Calculated mean nearest-neighbour distance and elastic constant C33 of crystals that contain oxygen

The table below lists the mean nearest-neighbour distance and elastic constant C33 of 10 crystals that contain oxygen, all calculated with HSE06 in the unnamed plane-wave code.

```
crystal      structure  mean nearest-neighbour distance (Å)  C33 (GPa)
CO2              I-42d                                1.383      341.5
NbO2            I4_1/a                                1.947      410.4
MgO           wurtzite                                1.971      131.3
Rb2KNb3O9         P3m1                                2.049      201.7
Rb2KTa2NbO9       P3m1                                2.079      241.3
Rb2KTa3O9         P3m1                                2.107      264.5
LaAgO2            R-3m                                2.142      191.7
Cd2SeO           P-4m2                                2.384       64.8
Ba4CaO5           I4/m                                2.566      126.9
BaSr3Sb2O         I4mm                                2.914       56.9
```

- If we order the crystals by mean nearest-neighbour distance, the elastic constant C33 mostly decreases along the list, so a larger mean nearest-neighbour distance tends to come with a lower elastic constant C33.
- A case that runs against it is Rb2KTa3O9, whose mean nearest-neighbour distance of 2.107 Å exceeds the 1.971 Å of MgO, while its elastic constant C33 of 264.5 GPa is higher than the value for MgO, 131.3 GPa.
- Compare NbO2 and MgO. Their mean nearest-neighbour distance is almost equal (1.947 Å and 1.971 Å), while the elastic constant C33 is 410.4 GPa for the first and 131.3 GPa for the second.